The table lists the minimum optical phonon frequency and lattice parameter a of 13 crystals with the antifluorite structure, calculated with LDA in CP2K.

```
crystal	min. optical phonon at Γ (cm⁻¹)	a (Å)
Al2Ni	282.5	5.56
In2Sn	93.4	7.03
Cu2C	225.1	4.88
Sn2C	-156.8	6.21
Ag2Sn	97.9	6.35
In2Cu	127.6	6.21
Al2Co	288.3	5.54
Al2Cu	269.6	5.68
Zn2Ge	126.1	5.87
Al2Mo	257.9	5.96
Ca2C	215.8	6.15
Hg2Sn	56.6	6.81
Cd2Ge	100.5	6.43
```

Minimum optical phonon frequency: maximum 288.3 cm⁻¹ (Al2Co), minimum −156.8 cm⁻¹ (Sn2C). In most cases, the crystal with the higher minimum optical phonon frequency has the smaller lattice parameter a. This does not hold for Cd2Ge and Sn2C. The minimum optical phonon frequency of Cd2Ge, 100.5 cm⁻¹, exceeds the −156.8 cm⁻¹ of Sn2C, but the lattice parameter a of Cd2Ge is larger: 6.43 Å against 6.21 Å. Likewise, Al2Ni has a higher minimum optical phonon frequency than Cu2C (282.5 cm⁻¹ compared with 225.1 cm⁻¹), whereas its lattice parameter a is larger (5.56 Å compared with 4.88 Å). Mean minimum optical phonon frequency: 22.8 cm⁻¹ for the 4 crystals that contain tin, 210.4 cm⁻¹ for the rest. Negative entries in the phonon table denote imaginary frequencies. Their presence shows that the structure is not stable in this form.